**Computed density of states near the Fermi level, work function and mean nearest-neighbour distance for films that contain silicon**

The table below lists the density of states near the Fermi level, work function and mean nearest-neighbour distance of 9 films that contain silicon, calculated with PBEsol in VASP 6.6.1.

| crystal | crystal structure | film | DOS within 0.2 eV of the Fermi level (states/eV per atom) | work function (eV) | mean nearest-neighbour distance (Å) |
|---|---|---|---|---|---|
| TiTaSi2(010) | – | 8 Å, Ta at the surface | 0.70 | 4.0 | 2.623 |
| TiNiSi(100) | Pnma | 9.1 Å | 0.66 | 4.8 | 2.356 |
| NbWSi4(100) | Cmmm | 4.6 Å | 0.65 | 4.3 | 2.511 |
| TiWSi2Ge2(100) | C2 | 8.3 Å | 0.56 | 4.5 | 2.528 |
| SiC(100) | Pmma | 4.5 Å | 0.47 | 5.0 | 1.745 |
| CoSi2(111) | fluorite | 15.3 Å | 0.46 | 5.1 | 2.288 |
| NiPdSiGe(100) | Pmn2_1 | 10.0 Å | 0.35 | 4.7 | 2.334 |
| NiPt2IrSi4(110) | – | 9 Å, Ir at the surface | 0.34 | 5.1 | 2.352 |
| Si3SnC6(001) | – | 8 Å, Sn at the surface | 0.21 | 3.9 | 1.698 |

Of all entries, TiTaSi2(010) shows the highest density of states near the Fermi level and Si3SnC6(001) the lowest, with values of 0.70 states/eV per atom and 0.21 states/eV per atom. For most pairs of crystals, the one with the higher density of states near the Fermi level also has the larger mean nearest-neighbour distance.

One counterexample is SiC(100), whose density of states near the Fermi level of 0.47 states/eV per atom is higher than that of NiPt2IrSi4(110) (0.34 states/eV per atom). Its mean nearest-neighbour distance of 1.745 Å is nevertheless smaller than the 2.352 Å found for NiPt2IrSi4(110). Splitting the table by whether the crystals contain titanium gives a mean density of states near the Fermi level of 0.64 states/eV per atom for those 3 and 0.41 states/eV per atom for the rest.